# Lattice parameter a and formation energy for a set of crystals of space group Fmm2 that contain nitrogen

The lattice parameter a and formation energy in this table were calculated for 10 crystals of space group Fmm2 that contain nitrogen with PET-MAD-S 1.6. The calculations were run in UPET.

| crystal | a (Å) | formation energy (eV/atom) |
|---|---|---|
| Al2GaBN4 | 5.9517 | -1.1229 |
| K2Na2Pb2PN3 | 8.2944 | 0.2921 |
| K2Na2Pb2P3N | 8.5129 | -0.0272 |
| Ta4CN3 | 5.7643 | -1.1700 |
| Ta4C3N | 5.7235 | -0.5923 |
| Ta2W2CN3 | 5.7077 | -0.7410 |
| TaNb7N8 | 5.9136 | -1.3686 |
| Sc6GaInN8 | 7.3422 | -1.6165 |
| WMo3N4 | 5.7138 | -0.3776 |
| Ta2W2C3N | 5.7256 | -0.5262 |

Of all entries, Ta2W2CN3 has the smallest lattice parameter a at 5.7077 Å, and K2Na2Pb2P3N the largest at 8.5129 Å. In this table, the formation energy and the lattice parameter a show no clear relation to each other. Among the 5 crystals that contain tantalum, the lattice parameter a averages 5.7669 Å, while the others average 7.1630 Å.